For 11 sheets that contain molybdenum, the ionisation energy, electron affinity and minimum direct gap were calculated with LDA using SIESTA 5.4.2, and the results are collected in the table below. Structural relaxation was carried out separately, with PBE+D3(BJ), before the present calculations were run.

| crystal | form | ionisation energy (eV) | electron affinity (eV) | minimum direct gap (eV) |
|---|---|---|---|---|
| MoSe2 | 5 layers | 5.3 | 4.5 | 1.49 |
| Mo2SeS3 | single layer | 6.0 | 4.2 | 1.72 |
| MoS2 | 4 layers | 5.5 | 4.6 | 1.73 |
| Mo3Se2S4 | single layer | 5.9 | 4.2 | 1.70 |
| WMoO4 | single layer | 6.7 | 5.6 | 1.67 |
| WMoTe2Se2 | single layer | 5.2 | 3.8 | 1.35 |
| WMoSe4 | 3 layers | 5.3 | 4.3 | 1.32 |
| WMo2Se6 | single layer | 5.6 | 4.0 | 1.59 |
| ZrMo2O8 | single layer | 8.9 | 5.8 | 3.22 |
| WMoS4 | single layer | 6.0 | 4.2 | 1.83 |
| MoSeS | 4 layers | 4.7 | 4.1 | 1.63 |

The minimum direct gap and the ionisation energy broadly rise together: entries whose minimum direct gap is larger mostly have an ionisation energy that is higher too. MoS2 and WMoO4 illustrate an exception: the minimum direct gap of MoS2 (1.73 eV) is larger than that of WMoO4 (1.67 eV), but the ionisation energy of MoS2 (5.5 eV) is lower than that of WMoO4 (6.7 eV). In terms of minimum direct gap, ZrMo2O8 (3.22 eV) and WMoSe4 (1.32 eV) mark the two ends of the range. If the table is divided according to whether the crystals contain selenium, the 7 that do have a mean minimum direct gap of 1.54 eV and the rest 2.11 eV.